Calculations with PET-OMat-S in UPET give the density and volume per atom for the 16 crystals that contain oxygen in the table below. Unlike the other columns, the mean atomic mass needs no calculation of this kind, since the formula alone fixes it.

<table>
<tr><th>crystal</th><th>structure</th><th>mean atomic mass (u)</th><th>density (g/cm³)</th><th>volume per atom (Å³)</th></tr>
<tr><td>HgO</td><td>rock salt</td><td>108.29</td><td>11.995</td><td>15.0</td></tr>
<tr><td>InAu3O2</td><td>Pmma</td><td>122.95</td><td>10.272</td><td>19.9</td></tr>
<tr><td>Nb2RuWO8</td><td>Cmm2</td><td>49.89</td><td>6.978</td><td>11.9</td></tr>
<tr><td>La2MoN2O2</td><td>P-6m2</td><td>61.97</td><td>6.538</td><td>15.7</td></tr>
<tr><td>Zn2Sn3O8</td><td>C2/m</td><td>47.30</td><td>6.062</td><td>13.0</td></tr>
<tr><td>CaRu2GeO6</td><td>Fm-3m</td><td>41.08</td><td>5.696</td><td>12.0</td></tr>
<tr><td>Zn2CdNiO4</td><td>Amm2</td><td>45.73</td><td>5.433</td><td>14.0</td></tr>
<tr><td>YNbO4</td><td>P2_1/c</td><td>40.97</td><td>5.025</td><td>13.5</td></tr>
<tr><td>YNbO4</td><td>Cmmm</td><td>40.97</td><td>4.980</td><td>13.7</td></tr>
<tr><td>Li2Cr3TeO8</td><td>R-3m</td><td>30.39</td><td>4.435</td><td>11.4</td></tr>
<tr><td>Na6WGeO8</td><td>P2</td><td>32.65</td><td>4.383</td><td>12.4</td></tr>
<tr><td>TiCrO4</td><td>Cmmm</td><td>27.31</td><td>4.375</td><td>10.4</td></tr>
<tr><td>Ca2TiMoO6</td><td>P4/mmm</td><td>32.00</td><td>4.297</td><td>12.4</td></tr>
<tr><td>MgCr4O8</td><td>F-43m</td><td>27.71</td><td>3.990</td><td>11.5</td></tr>
<tr><td>Li16Sb2N8O</td><td>R-3</td><td>17.87</td><td>3.001</td><td>9.9</td></tr>
<tr><td>TiGeO4</td><td>P6_3mc</td><td>30.75</td><td>2.206</td><td>23.1</td></tr>
</table>

There is a tendency for the mean atomic mass and the volume per atom to rise together: crystals with a higher mean atomic mass usually have a larger volume per atom. Nb2RuWO8 and TiGeO4 go against the tendency. Although the mean atomic mass of Nb2RuWO8 is higher (49.89 u versus 30.75 u), its volume per atom is smaller than that of TiGeO4 (11.9 Å³ versus 23.1 Å³). The 3 crystals that contain chromium have a mean volume per atom of 11.1 Å³, the others one of 14.3 Å³.